The table below lists the calculated band gap, volume per atom and density of 6 crystals of space group P-3m1, obtained with TM in VASP 6.6.1.

| crystal | band gap (eV) | volume per atom (Å³) | density (g/cm³) |
|---|---|---|---|
| HfCu2P2 | 0.0 | 14.80 | 8.2 |
| Ac2AsH2Br | 1.4 | 22.41 | 7.5 |
| Fe2Si | 0.0 | 10.45 | 7.4 |
| Ac2PH2Br | 1.5 | 21.83 | 7.2 |
| Mg3Sb2 | 0.2 | 25.47 | 4.1 |
| Ca3Sb2 | 0.4 | 32.19 | 3.8 |

As a rule, though not without exceptions, a larger volume per atom goes with a lower density in this table. Compare HfCu2P2 with Fe2Si. With 14.80 Å³ against 10.45 Å³, HfCu2P2 has the larger volume per atom, and still its density is higher: 8.2 g/cm³ against 7.4 g/cm³. Why is HfCu2P2 denser than Fe2Si despite its larger volume per atom? Its atoms are heavier on average (73.5 u against 46.6 u), and since density is mean atomic mass over volume per atom, this outweighs the extra volume. At the top of the range stands Ca3Sb2, with a volume per atom of 32.19 Å³. At the bottom stands Fe2Si, with 10.45 Å³.